**Calculated electron affinity, surface energy and band gap for films that contain antimony**

For 11 films that contain antimony the table gives electron affinity, surface energy and band gap, each value calculated at the PBEsol level with PySCF 2.15.1.

| crystal | crystal structure | film | electron affinity (eV) | surface energy (J/m²) | band gap (eV) |
|---|---|---|---|---|---|
| Ge2Sb2Te5(100) | P-1 | 10.2 Å | 4.4 | 0.250 | 0.15 |
| CdSnSb2(11-20) | P3m1 | 9.2 Å | 4.2 | 0.331 | 0.30 |
| In2SbAs(11-20) | R3m | 8.9 Å | 3.9 | 0.422 | 0.73 |
| InAlSb2(11-20) | R3m | 4.5 Å | 3.7 | 0.427 | 1.21 |
| Al2SbP(11-20) | P3m1 | 12.3 Å | 4.1 | 0.504 | 0.76 |
| Al2InSbAs2(010) | Imm2 | 4.2 Å | 3.7 | 0.533 | 0.96 |
| AlSb(110) | zinc blende | 19.6 Å | 4.3 | 0.619 | 0.49 |
| Al5SbAs4(100) | I-4m2 | 4.1 Å | 3.6 | 0.623 | 1.32 |
| Al3Sb2P(110) | Cmc2_1 | 12.5 Å | 4.0 | 0.673 | 1.18 |
| Al3SbAs2(010) | Imm2 | 18.6 Å | 4.3 | 0.803 | 0.42 |
| AlB2Sb2As(11-20) | P3m1 | 7.6 Å | 4.4 | 0.946 | 0.39 |

Of all the crystals here, the band gap is largest for Al5SbAs4(100) (1.32 eV) and smallest for Ge2Sb2Te5(100) (0.15 eV). Looking across the table, a larger band gap tends to come with a smaller electron affinity. Compare AlSb(110) with CdSnSb2(11-20). The band gap is larger for AlSb(110) (0.49 eV against 0.30 eV), but the electron affinity of AlSb(110) is larger (4.3 eV against 4.2 eV).